Using GPAW 26.7.0 with PBEsol, we calculated the maximum atomic spin moment, lattice parameter c, density of states near the Fermi level and volume per atom of 8 crystals of space group Cmmm that contain oxygen. The table summarises these values.

| crystal | max. spin moment of an atom (μB) | c (Å) | DOS within 0.2 eV of the Fermi level (states/eV per atom) | volume per atom (Å³) |
|---|---|---|---|---|
| Fe2GeO | 2.44 | 2.62 | 0.72 | 11.56 |
| VFeO4 | 1.43 | 2.77 | 0.69 | 9.22 |
| VMnO4 | 2.60 | 2.82 | 0.48 | 9.46 |
| CrPbO4 | 1.94 | 3.13 | 0.41 | 11.67 |
| CrRhS2O2 | 2.09 | 3.18 | 0.51 | 13.10 |
| RhMoS2O2 | 0.73 | 3.28 | 0.53 | 13.99 |
| SrNi2O3 | 0.32 | 3.57 | 0.65 | 12.69 |
| BaNi3O4 | 0.75 | 4.03 | 0.64 | 14.41 |

For this set of crystals, the density of states near the Fermi level and the maximum atomic spin moment vary without any clear link between them. Among these crystals, Fe2GeO has the highest density of states near the Fermi level, at 0.72 states/eV per atom, and CrPbO4 the lowest density of states near the Fermi level, at 0.41 states/eV per atom.